Unnamed-code calculations with r2SCAN give the mean nearest-neighbour distance, density of states near the Fermi level and surface energy listed here for 14 films that contain iridium.

| crystal | crystal structure | film | mean nearest-neighbour distance (Å) | DOS within 0.2 eV of the Fermi level (states/eV per atom) | surface energy (J/m²) |
|---|---|---|---|---|---|
| NiIrSn4(101) | P4/mmm | 10.9 Å | 2.68 | 0.29 | 0.7 |
| LaIrP(110) | I4_1md | 5.8 Å | 2.51 | 0.41 | 1.1 |
| CoIrSiGe(100) | P2_1 | 4.6 Å | 2.38 | 0.49 | 1.3 |
| Ba2IrO4(001) | I4/mmm | 19.6 Å | 2.22 | 0.50 | 0.5 |
| Al6CuIrMo(100) | I4mm | 8.0 Å | 2.49 | 0.50 | 1.4 |
| Al2CuIr(110) | Cmme | 4.3 Å | 2.49 | 0.54 | 1.8 |
| Ti2NiIrGe2(100) | Pmn2_1 | 5.8 Å | 2.45 | 0.57 | 2.2 |
| Lu4Zn2CuIr(10-10) | R-3m | 6.9 Å | 2.81 | 0.57 | 1.5 |
| Cu5Ir(100) | C2/m | 6.3 Å | 2.54 | 0.60 | 1.7 |
| IrO2(001) | Pa-3 | 4.9 Å | 1.91 | 0.77 | 2.0 |
| IrRuSiGe(110) | P4mm | 4.1 Å | 2.52 | 0.85 | 1.5 |
| Al2CoIr(110) | Heusler | 4.1 Å | 2.50 | 0.93 | 2.4 |
| IrRu(10-10) | P-3m1 | 9.4 Å | 2.61 | 1.25 | 3.0 |
| IrRu2(100) | Immm | 8.1 Å | 2.56 | 1.31 | 3.2 |

In this table the mean nearest-neighbour distance and the density of states near the Fermi level show no clear relation.